The table lists the minimum direct gap, surface energy and ionisation energy of 11 films with (100) faces. All values were calculated with HSE06 in VASP.

| crystal | crystal structure | film | minimum direct gap (eV) | surface energy (J/m²) | ionisation energy (eV) |
|---|---|---|---|---|---|
| ScZrTaO6(100) | P4_2nm | 9.6 Å | 5.2 | 1.2 | 8.8 |
| HfO2(100) | P2_1/c | 10.0 Å | 5.3 | 1.8 | 8.3 |
| TaNO(100) | P2_1/c | 14.7 Å | 2.7 | 1.4 | 7.6 |
| SrAlGaS4(100) | P4/nbm | 11.0 Å | 4.0 | 0.2 | 7.1 |
| SrAlGaSe4(100) | P4/nbm | 3.8 Å | 3.5 | 0.2 | 6.4 |
| Ga2In3P5(100) | I-4m2 | 6.0 Å | 1.5 | 0.8 | 5.6 |
| Mg2SbN3(100) | Cmc2_1 | 5.1 Å | 2.4 | 1.4 | 5.3 |
| SrS3(100) | Aea2 | 6.7 Å | 2.3 | 0.3 | 5.3 |
| AgSbS(100) | Pnma | 18.5 Å | 1.3 | 0.2 | 5.1 |
| Ba2Cu2O3(100) | C2/m | 6.5 Å | 3.3 | 0.5 | 4.4 |
| Sr2MgSb2(100) | Cmc2_1 | 9.5 Å | 1.1 | 0.8 | 3.9 |

Sorting by minimum direct gap roughly sorts the crystals by ionisation energy as well. Where the minimum direct gap is larger, the ionisation energy is usually higher. Ba2Cu2O3(100) and Ga2In3P5(100) run against this trend. Ba2Cu2O3(100) has the larger minimum direct gap (3.3 eV against 1.5 eV). Yet its ionisation energy is lower, at 4.4 eV against 5.6 eV. The mean minimum direct gap is 1.6 eV for the 3 crystals that contain antimony. It is 3.5 eV for all other crystals listed. Of all crystals listed, HfO2(100) has the largest minimum direct gap (5.3 eV). Sr2MgSb2(100) has the smallest minimum direct gap (1.1 eV).